### Electron affinity, ionisation energy and band gap calculated for films that contain oxygen

The following table gives the electron affinity, ionisation energy and band gap of 13 films that contain oxygen, as calculated in Quantum ESPRESSO with LDA. Structural relaxation was done in advance with PBEsol, and these calculations start from the relaxed structures.

| crystal | crystal structure | film | electron affinity (eV) | ionisation energy (eV) | band gap (eV) |
|---|---|---|---|---|---|
| SnO2(001) | – | 8 Å, Sn at the surface | 6.3 | 6.79 | 0.506 |
| GeO2(110) | rutile | 12.5 Å | 6.9 | 8.21 | 1.359 |
| Na2O(111) | antifluorite | 9.6 Å | 1.8 | 3.40 | 1.651 |
| CaV2O6(110) | C2/m | 13.7 Å | 5.1 | 7.66 | 2.531 |
| LaY2ScO6(010) | – | 8 Å, Sc at the surface | 2.4 | 5.22 | 2.787 |
| ZrO2(100) | P4_2/nmc | 9.0 Å | 2.5 | 5.47 | 2.993 |
| MgSiO3(001) | C2/c | 7.4 Å | 3.2 | 6.24 | 3.046 |
| ZrTiO4(010) | P2_1/m | 7.2 Å | 4.2 | 7.37 | 3.193 |
| RbTcO4(001) | I4_1/a | 6.5 Å | 4.1 | 7.72 | 3.625 |
| SiO2(0001) | P3_221 | 16.3 Å | 4.9 | 8.65 | 3.723 |
| HfO2(100) | rutile | 9.6 Å | 3.8 | 8.01 | 4.161 |
| YOF(0001) | R-3m | 18.8 Å | 2.1 | 6.71 | 4.617 |
| Al2Si2O7(001) | – | 9 Å, Al at the surface | 2.5 | 7.26 | 4.730 |

- The electron affinity and the ionisation energy mostly move in the same direction. A crystal with a larger electron affinity usually also has a higher ionisation energy.
- Compare SnO2(001) and HfO2(100): the electron affinity is larger for SnO2(001) (6.3 eV as opposed to 3.8 eV), yet the ionisation energy of SnO2(001) is lower, at 6.79 eV against 8.01 eV.
- The electron affinity ranges from 1.8 eV for Na2O(111) to 6.9 eV for GeO2(110).